Crystals that contain iron, with calculated net spin moment per atom and Fermi velocity

Each row of the table is one of 11 crystals that contain iron, and the columns give its net spin moment per atom and Fermi velocity. The numbers were calculated in Quantum ESPRESSO 7.5 with PBEsol.

\begin{tabular}{lrr}
\hline
crystal & net moment per atom (μB) & mean Fermi velocity (×10⁵ m/s) \\
\hline
AlFePdRh (Pmmm) & 0.854 & 2.859 \\
MnFeCoNi (P4mm) & 0.926 & 2.547 \\
AlFe2Co (P4/mmm) & 1.408 & 2.479 \\
Al2FeIr (Heusler) & 0.059 & 3.982 \\
Fe2PdPt (Pmmm) & 1.636 & 4.479 \\
Fe2CoCu (Cmmm) & 1.653 & 3.163 \\
CrFeAs2 (P-3m1) & 0.619 & 3.486 \\
FeCoNi2 (Cmmm) & 1.429 & 3.169 \\
Fe2CoPd (Pmmm) & 1.902 & 2.932 \\
Fe3Ni (Cmmm) & 1.982 & 2.871 \\
FeNi2Cu (R3m) & 0.860 & 2.873 \\
\hline
\end{tabular}

The Fermi velocity ranges from 2.479 ×10⁵ m/s for AlFe2Co to 4.479 ×10⁵ m/s for Fe2PdPt. Within this set, there is no clear link between Fermi velocity and net spin moment per atom. If you separate the 5 crystals that contain cobalt from the others, their mean Fermi velocity is 2.858 ×10⁵ m/s, against 3.425 ×10⁵ m/s for the remainder.